Formation energy, maximum zone-centre phonon frequency without LO shift and volume per atom of crystals that contain gallium

Below you will find 10 crystals that contain gallium with their formation energy, maximum zone-centre phonon frequency without LO shift and volume per atom, all of them computed with MACE-MPA-0 in MACE.

| crystal | formation energy (eV/atom) | max. phonon at Γ, no LO shift (cm⁻¹) | volume per atom (Å³) |
|---|---|---|---|
| Ga4InBN6 (P3m1) | −0.2849 | 1010 | 11.340 |
| GaBiO3 (Cm) | −1.7009 | 582 | 13.753 |
| YAlGaN3 (Imm2) | −0.8361 | 571 | 11.237 |
| AlGaB2P4 (P-42m) | −0.2108 | 471 | 15.651 |
| GaAgSO (R3m) | −0.6430 | 363 | 14.752 |
| GaAg2BiS4 (I-42m) | −0.3441 | 293 | 25.192 |
| Al4GaSb5 (R3m) | −0.1681 | 284 | 29.888 |
| Ga4SiPb (R3m) | 0.1332 | 213 | 22.003 |
| GaPd2Sb (Pmn2_1) | −0.5209 | 175 | 18.249 |
| Ga4In2Au3 (P-3m1) | −0.2289 | 143 | 21.606 |

Of all the crystals here, Ga4SiPb has the highest formation energy (0.1332 eV/atom), while GaBiO3 has the lowest (−1.7009 eV/atom). As a rule, a larger volume per atom goes with a higher formation energy in this table, with some exceptions. This does not hold for GaAg2BiS4 and AlGaB2P4. Although GaAg2BiS4 has a larger volume per atom, 25.192 Å³ against 15.651 Å³, its formation energy of −0.3441 eV/atom is lower than the −0.2108 eV/atom of AlGaB2P4. The same happens with GaAgSO and Ga4InBN6. Although GaAgSO has a larger volume per atom than Ga4InBN6 (14.752 Å³ versus 11.340 Å³), it has a formation energy of −0.6430 eV/atom, which is lower than the −0.2849 eV/atom found for Ga4InBN6.